This section collects volume per atom and minimum direct gap for 13 crystals of space group I-4m2. The values are results of HSE06 calculations carried out with the unnamed plane-wave code.

| crystal | volume per atom (Å³) | minimum direct gap (eV) |
|---|---|---|
| Ga3As2N | 18.41 | 0.248 |
| Ga3SbAs2 | 24.87 | 0.797 |
| Cd3Hg2SeS4 | 26.35 | 1.007 |
| Ga3As2P | 22.06 | 1.725 |
| Zn3Cd2SeS4 | 22.64 | 2.285 |
| SiGeSn2O8 | 10.94 | 3.673 |
| Zn3Be2SeS4 | 18.17 | 3.868 |
| LuScV2O8 | 12.24 | 4.399 |
| Ti2SiGeO8 | 9.98 | 4.459 |
| LuScNb2O8 | 13.51 | 5.300 |
| LuScTa2O8 | 13.61 | 5.748 |
| Zr2SiGeO8 | 11.30 | 6.762 |
| Hf2SiGeO8 | 11.21 | 6.892 |

The largest minimum direct gap in the table belongs to Hf2SiGeO8, at 6.892 eV, and the smallest to Ga3As2N, at 0.248 eV. When the crystals are compared pairwise, the one with the larger minimum direct gap mostly has the smaller volume per atom.

Against this trend, LuScTa2O8 has a larger minimum direct gap than SiGeSn2O8 (5.748 eV versus 3.673 eV), and still the volume per atom of LuScTa2O8 is larger: 13.61 Å³ against 10.94 Å³. The comparison of Zr2SiGeO8 with Ti2SiGeO8 also runs against the tendency. Although the minimum direct gap of Zr2SiGeO8 is larger (6.762 eV against 4.459 eV), its volume per atom of 11.30 Å³ is larger than the 9.98 Å³ found for Ti2SiGeO8. If the table is split into the 7 crystals that contain oxygen and the remainder, the mean minimum direct gap is 5.319 eV in the first group and 1.655 eV in the second. For LuScV2O8 4.399 eV, LuScNb2O8 5.300 eV, LuScTa2O8 5.748 eV, where a single element is exchanged for heavier members of its group, each step raises the minimum direct gap.